**Calculated maximum zone-centre phonon frequency without LO shift, Poisson's ratio and entropy at 298 K across crystals of three elements**

We compute the maximum zone-centre phonon frequency without LO shift, Poisson's ratio and entropy at 298 K of 14 crystals of three elements with PET-OMAD-S, using UPET, and collect the results in the table.

| crystal | structure | max. phonon at Γ, no LO shift (cm⁻¹) | Poisson's ratio | entropy at 298 K (J/(K·mol of atoms)) |
|---|---|---|---|---|
| LiGaGe | half-Heusler | 312.4 | 0.22 | 29.98 |
| GaAlSb2 | I-42d | 314.6 | 0.26 | 36.16 |
| AlInP2 | P3m1 | 404.9 | 0.30 | 27.31 |
| CsYTe2 | R-3m | 175.6 | 0.25 | 48.45 |
| CaTiO3 | R-3 | 681.2 | 0.31 | 18.03 |
| SnPb2Se3 | P-3m1 | 141.9 | 0.30 | 51.76 |
| TiAlNi2 | Heusler | 320.6 | 0.32 | 29.83 |
| ScAlN2 | P3m1 | 665.8 | 0.32 | 14.18 |
| Sc3GaO | Pm-3m | 551.4 | 0.25 | 26.30 |
| SiGeO4 | I-4 | 989.6 | 0.11 | 16.88 |
| ScAlCu2 | Heusler | 281.5 | 0.32 | 32.30 |
| LiAlSi | half-Heusler | 371.8 | 0.20 | 20.60 |
| NaScS2 | R-3m | 338.3 | 0.23 | 27.84 |
| TiNbMo2 | Heusler | 272.7 | 0.41 | 31.12 |

SiGeO4 shows the highest maximum zone-centre phonon frequency without LO shift in the table (989.6 cm⁻¹), while SnPb2Se3 shows the lowest (141.9 cm⁻¹). Crystals with a higher entropy at 298 K mostly have a lower maximum zone-centre phonon frequency without LO shift. GaAlSb2 and TiNbMo2 run against this tendency: GaAlSb2 has the higher entropy at 298 K of the two (36.16 J/(K·mol of atoms) against 31.12 J/(K·mol of atoms)), yet its maximum zone-centre phonon frequency without LO shift, 314.6 cm⁻¹, is higher than that of TiNbMo2, 272.7 cm⁻¹. For the 3 crystals that contain oxygen, the mean maximum zone-centre phonon frequency without LO shift is 740.7 cm⁻¹, while the remaining crystals average 327.3 cm⁻¹.